For 6 sheets that contain carbon we calculated the mean nearest-neighbour distance, layer spacing and energy above the bulk with rVV10, using the unnamed plane-wave code. The results are collected in the table below.

<table>
<tr><th>crystal</th><th>form</th><th>mean nearest-neighbour distance (Å)</th><th>layer spacing (Å)</th><th>energy above the bulk (J/m²)</th></tr>
<tr><td>Si6GeSn2PbC6</td><td>2 layers</td><td>2.03</td><td>14.689</td><td>0.431</td></tr>
<tr><td>SiPbTeC</td><td>2 layers</td><td>2.16</td><td>8.333</td><td>0.266</td></tr>
<tr><td>Ti2Te2C</td><td>2 layers</td><td>2.40</td><td>6.637</td><td>0.471</td></tr>
<tr><td>B2TeC</td><td>3 layers</td><td>1.80</td><td>6.203</td><td>0.688</td></tr>
<tr><td>CoC2S2N2</td><td>3 layers</td><td>1.41</td><td>5.719</td><td>0.323</td></tr>
<tr><td>FeSn2C6N6</td><td>2 layers</td><td>1.37</td><td>5.453</td><td>0.565</td></tr>
</table>

Broadly speaking, the layer spacing follows the mean nearest-neighbour distance: where one is larger, the other is usually larger. Ti2Te2C and Si6GeSn2PbC6 depart from this pattern: with 2.40 Å against 2.03 Å, Ti2Te2C has the larger mean nearest-neighbour distance, yet its layer spacing of 6.637 Å is smaller than the 14.689 Å found for Si6GeSn2PbC6. Ti2Te2C shows the largest mean nearest-neighbour distance (2.40 Å) and FeSn2C6N6 the smallest (1.37 Å).